Calculated values of c-axis Drude plasma energy and product of resistivity and mean free path for crystals of space group P4/mmm

Using PBE in FLEUR MaX-R8.1, we calculated the c-axis Drude plasma energy and product of resistivity and mean free path of 14 crystals of space group P4/mmm, which the table below summarizes. The geometries entering these calculations had been relaxed with PBEsol. The mean atomic mass follows from the formula alone and does not depend on the calculations.

```
crystal  c-axis Drude plasma energy (eV)  resistivity × mean free path (×10⁻¹⁶ Ω m²)  mean atomic mass (u)
AgPb                                7.71                                      10.908                   158
ZnPt                                8.87                                      10.408                   130
LiAg                                7.67                                       9.382                    57
AgAu                                8.40                                       9.312                   152
AuPd                                6.16                                       9.191                   152
AgPd                                6.47                                       9.139                   107
TiAl                                4.55                                       8.727                    37
CuAu                                8.41                                       8.518                   130
AlCu                                9.03                                       8.257                    45
AlIn                               12.79                                       5.766                    71
NbIr                                7.84                                       5.708                   143
NiTc                                6.68                                       4.524                    78
CuIr                                6.24                                       4.367                   128
PtRu                                9.38                                       3.751                   148
```

No systematic trend connects the product of resistivity and mean free path with the mean atomic mass in the table. Of the crystals in the table, AgPb has the largest product of resistivity and mean free path (10.908 ×10⁻¹⁶ Ω m²) and PtRu the smallest product of resistivity and mean free path (3.751 ×10⁻¹⁶ Ω m²).